**The band gaps of crystals that contain chlorine**

For 13 crystals that contain chlorine, the band gaps were calculated with PBEsol, using Elk, and are collected in the table below. The geometry of each crystal was taken from a previous relaxation with r2SCAN. The mean atomic mass in the table is fixed by the formula of each crystal, so no calculation is needed for it.

```
crystal          structure  mean atomic mass (u)  band gap (eV)
NaLiCl2             P4/mmm                 25.21           5.42
LiCl             rock salt                 21.20           6.29
NaCdCl3   cubic perovskite                 48.35           1.71
Cs2PtCl6             Fm-3m                 74.84           1.92
LiCdCl3   cubic perovskite                 45.14           1.72
NaCl             rock salt                 29.22           5.02
NaAgCl2              P-3m1                 50.44           1.49
NaAgCl2               R-3m                 50.44           2.36
InAgAsCl              P3m1                 83.27           0.24
CsCdCl3   cubic perovskite                 70.33           1.62
CsCoCl3           P6_3/mmc                 59.64           0.00
K2SnCl6              Fm-3m                 45.51           2.38
TiCl2             fluorite                 39.59           0.76
```

The band gap ranges from 0.00 eV for CsCoCl3 to 6.29 eV for LiCl. The mean atomic mass mostly runs against the band gap: crystals with a larger band gap generally show a lower mean atomic mass.

Compare Cs2PtCl6 with TiCl2: the band gap is larger for Cs2PtCl6 (1.92 eV) than for TiCl2 (0.76 eV), while the mean atomic mass of Cs2PtCl6 (74.84 u) is higher than that of TiCl2 (39.59 u). This is an exception to the tendency. If we take only the 3 crystals that contain lithium, the mean band gap is 4.48 eV. The crystals outside this group give a mean of 1.75 eV.